This table holds calculated estimated Vickers hardness and density for 13 crystals that contain germanium. The method was LDA, and the program was CP2K. Mean atomic mass comes from the formula, not from the calculations.

```
crystal   structure  estimated Vickers hardness (GPa)  density (g/cm³)  mean atomic mass (u)
Si7Ge         P-43m                               9.8             2.82                  33.7
SiGe4Sn3      P-43m                               6.2             5.52                  84.3
Si5Ge2C       P-42m                              11.0             3.60                  37.2
Si3Ge2Sn       P3m1                               8.1             4.31                  58.0
Ge7C         Pmn2_1                               8.9             5.71                  65.1
Si4GeSn3         Cm                               5.8             4.60                  67.6
SiGe       wurtzite                               9.4             4.07                  50.4
Si3Ge3N8         R3                              19.9             4.85                  29.6
Si3Ge          P2/m                               9.6             3.25                  39.2
Si2GeC        P-4m2                               9.4             4.02                  35.2
Si5Ge3        P-43m                               9.6             3.66                  44.8
Si7Ge          Pmm2                               9.8             2.82                  33.7
Si3Ge          C2/m                               9.7             3.25                  39.2
```

The estimated Vickers hardness is highest for Si3Ge3N8 and lowest for Si4GeSn3. The two values are 19.9 GPa and 5.8 GPa. In most cases, where the estimated Vickers hardness is higher, the mean atomic mass is lower.

The trend fails for Si3Ge (C2/m) against Si2GeC. Estimated Vickers hardness: 9.7 GPa and 9.4 GPa. Mean atomic mass: 39.2 u and 35.2 u. The mean atomic mass of Si3Ge (C2/m) is higher despite the higher estimated Vickers hardness. Split the table by whether the crystals contain tin. The 3 that do have a mean estimated Vickers hardness of 6.7 GPa. The others have 10.7 GPa. The volumes here come from LDA. They are usually slightly smaller than measured, so the densities are slightly high.